# Distance to the site's neighbours and change in volume per atom in a set of tin-doped crystals

Using LAMMPS 22 Jul 2025 with rigid-ion Morse, the distance to the site's neighbours and change in volume per atom of 12 tin-doped crystals were calculated, and they are listed in the following table.

```
crystal,crystal structure,defect,mean distance to neighbours (Å),change in volume (%)
Ba2SiO4,Pnma,"Sn-doped, cell of 28 atoms",1.879,4.79
Ni2SiO4,spinel,"Sn-doped, cell of 28 atoms",1.896,5.30
Zn2SiO4,I-42d,"Sn-doped, cell of 28 atoms",1.906,4.05
SiO2,P3_221,"Sn-doped, cell of 27 atoms",1.908,7.18
Sc2Ge2O7,C2/m,"Sn-doped, cell of 33 atoms",1.909,2.46
Mg2GeO4,spinel,"Sn-doped, cell of 56 atoms",1.910,1.50
TiSi2O6,C222,"Sn-doped, cell of 36 atoms",1.911,1.73
SiGeO4,I4_1md,"Sn-doped, cell of 36 atoms",1.988,2.42
TiZnO3,R-3,"Sn-doped, cell of 40 atoms",2.025,1.11
SrTiO3,cubic perovskite,"Sn-doped, cell of 40 atoms",2.026,1.41
TiO2,P4_2/mnm,"Sn-doped, cell of 24 atoms",2.035,1.78
BaTiO3,cubic perovskite,"Sn-doped, cell of 40 atoms",2.066,1.15
```

The change in volume per atom of Sn-doped SiO2, 7.18 %, is the largest value in the table, and that of Sn-doped TiZnO3, 1.11 %, is the smallest. The change in volume per atom and the distance to the site's neighbours tend to move in opposite directions: a larger change in volume per atom usually goes with a smaller distance to the site's neighbours.

An exception is Sn-doped SiO2, whose change in volume per atom of 7.18 % is larger than that of Sn-doped Ba2SiO4 (4.79 %), while its distance to the site's neighbours, 1.908 Å, is larger than that of Sn-doped Ba2SiO4, 1.879 Å. The comparison of Sn-doped SiGeO4 and Sn-doped Mg2GeO4 gives one more exception. For Sn-doped SiGeO4, the change in volume per atom is 2.42 % and the distance to the site's neighbours is 1.988 Å, while for Sn-doped Mg2GeO4 they are 1.50 % and 1.910 Å, so here the larger change in volume per atom comes with a distance to the site's neighbours that is larger. For the 6 crystals that contain silicon, the mean change in volume per atom comes to 4.25 %. The remaining crystals have a mean of 1.57 %.